# Crystals of three elements: density and mean nearest-neighbour distance

Using the unnamed code with r2SCAN+rVV10, we obtained the density and mean nearest-neighbour distance of 16 crystals of three elements, listed in the table below. The mean atomic mass column is computed from the chemical formula alone.

| crystal | structure | density (g/cm³) | mean atomic mass (u) | mean nearest-neighbour distance (Å) |
|---|---|---|---|---|
| Ti2Te2C | I4/mmm | 5.34 | 72.6 | 2.377 |
| BaMnSb2 | I4/mmm | 5.94 | 108.9 | 3.059 |
| Pb4Se3S | Pmmm | 8.06 | 137.2 | 3.027 |
| CaHfN2 | I4_1/amd | 8.01 | 61.6 | 2.217 |
| HgSnSe2 | P-6m2 | 5.70 | 119.3 | 2.668 |
| TaNbO5 | Cmmm | 4.48 | 50.6 | 1.904 |
| Cd2SeS | R-3m | 6.55 | 84.0 | 2.755 |
| MoSnTe4 | P3m1 | 6.87 | 120.8 | 2.838 |
| Ga2GeTe4 | R-3m | 6.34 | 103.2 | 2.780 |
| Zn5CdS6 | P3m1 | 4.32 | 52.6 | 2.338 |
| ZrHf3O8 | I-42m | 9.46 | 62.9 | 2.061 |
| Ir3RuSi8 | C2/m | 8.28 | 75.2 | 2.438 |
| FeRu5Sn6 | C2/m | 9.13 | 106.1 | 2.657 |
| NbPt3S8 | P-3m1 | 6.59 | 77.9 | 2.404 |
| CoNiGe2 | Pmc2_1 | 8.43 | 65.7 | 2.312 |
| Ge2SeS | P1 | 4.73 | 64.1 | 2.457 |

At the top of the mean nearest-neighbour distance range stands BaMnSb2 with 3.059 Å. At the bottom stands TaNbO5 with 1.904 Å. The mean nearest-neighbour distance and the mean atomic mass tend to move together. Where the mean nearest-neighbour distance is larger, the mean atomic mass is mostly higher too. An exception appears between BaMnSb2 (mean nearest-neighbour distance 3.059 Å, mean atomic mass 108.9 u) and MoSnTe4 (mean nearest-neighbour distance 2.838 Å, mean atomic mass 120.8 u). The mean nearest-neighbour distance is larger for BaMnSb2, but its mean atomic mass is lower. Likewise, Cd2SeS has a larger mean nearest-neighbour distance than FeRu5Sn6 (2.755 Å against 2.657 Å), and still its mean atomic mass is lower: 84.0 u for Cd2SeS, 106.1 u for FeRu5Sn6.